The table summarizes SCAN results from VASP 6.6.1 for the formation energy, volume per atom and band gap of 10 crystals that contain selenium. Unlike the other columns, the mean atomic mass comes from the formula alone rather than from the calculations.

```
crystal,formation energy (eV/atom),mean atomic mass (u),volume per atom (Å³),band gap (eV)
Bi2SeO2 (I4/mmm),-0.9271,105.79,18.559,0.701
Hf3Nb2Se10 (I4/mmm),-0.7381,100.73,22.351,0.000
GeSnSeS (R3m),-0.2816,75.59,24.379,0.409
RbLiSe (P4/nmm),-1.3752,57.13,26.394,2.954
SnSe2 (Fd-3m),-0.3538,92.22,27.014,0.574
Cd4Se3S (P3m1),-0.7087,89.83,27.852,1.032
Hg4Se3S (P3m1),-0.1746,133.92,28.285,0.000
YSe (wurtzite),-1.4620,83.94,31.784,0.000
SnPb3Te3Se (P4/mmm),-0.3911,150.26,32.372,0.000
LiY3Se2S3 (P-62m),-1.7452,58.64,34.416,2.488
```

Among these crystals, LiY3Se2S3 has the largest volume per atom at 34.416 Å³, while Bi2SeO2 has the smallest at 18.559 Å³. For these crystals, the volume per atom and the formation energy appear to vary independently of each other. With a volume per atom of 31.784 Å³ for YSe and 32.372 Å³ for SnPb3Te3Se, the two are almost alike in this respect, but their formation energy is quite different: -1.4620 eV/atom against -0.3911 eV/atom.